For 10 crystals that contain oxygen, the table gives the band gap and birefringence. The values come from calculations with PBEsol, carried out in Quantum ESPRESSO. The calculations start from structures relaxed with another method, LDA.

\begin{tabular}{lrrr}
\hline
crystal & structure & band gap (eV) & birefringence, extraordinary less ordinary index \\
\hline
BaTiO3 & P4mm & 1.849 & -0.1017 \\
BaTiO3 & R3m & 2.152 & -0.0624 \\
LiAlO2 & R-3m & 6.718 & -0.0542 \\
BaZrO3 & cubic perovskite & 3.199 & 0.0000 \\
MgO & zinc blende & 3.695 & 0.0000 \\
BaTiO3 & cubic perovskite & 1.825 & 0.0000 \\
K2TaNbO6 & Fm-3m & 1.839 & 0.0000 \\
SiO2 & rutile & 5.659 & 0.0482 \\
HfO2 & rutile & 4.082 & 0.1246 \\
AlAgO2 & R-3m & 1.028 & 0.2381 \\
\hline
\end{tabular}

Among these crystals, AlAgO2 reaches the highest birefringence. The crystal with the lowest birefringence is BaTiO3 (P4mm). No clear trend links the birefringence to the band gap here. The 3 crystals that contain titanium have a mean birefringence of -0.0547. The others average 0.0510.